Density, density of states near the Fermi level and lattice parameter a across crystals of space group R3m that contain selenium

The table lists 12 crystals of space group R3m that contain selenium with their density, density of states near the Fermi level and lattice parameter a. I calculated all values with PBE+D3(BJ) in VASP.

```
crystal      density (g/cm³)  DOS within 0.2 eV of the Fermi level (states/eV per atom)  a (Å)
Sc2GeTe2Se2             5.12                                                      0.795  3.750
SnTeSe                  6.62                                                      0.599  4.012
GaSbTeSe2               6.31                                                      0.160  3.934
AlInTeSe2               5.78                                                      0.260  3.834
Al2TeSe2                4.96                                                      0.208  3.731
ScNbPSe2                5.49                                                      0.424  3.568
Nb2SeS3                 5.24                                                      0.877  3.329
AlAuSeS                 6.03                                                      0.131  4.086
Ga2TeSe2                6.13                                                      0.296  3.759
ReTeSe                 10.14                                                      0.788  3.313
MnAlGaSe4               4.78                                                      0.241  3.828
TiReSe2S2               6.79                                                      0.691  3.325
```

Crystals with a larger lattice parameter a mostly have a lower density of states near the Fermi level, though not in every case. Compare SnTeSe with Al2TeSe2: SnTeSe has the larger lattice parameter a (4.012 Å versus 3.731 Å), but a density of states near the Fermi level (0.599 states/eV per atom) that is higher than that of Al2TeSe2 (0.208 states/eV per atom). Mean density of states near the Fermi level: 0.210 states/eV per atom for the 4 crystals that contain aluminium, 0.579 states/eV per atom for all others. For Sc2GeTe2Se2 and Ga2TeSe2, a near match in lattice parameter a (3.750 Å, 3.759 Å) comes with a clear gap in density of states near the Fermi level (0.795 states/eV per atom, 0.296 states/eV per atom).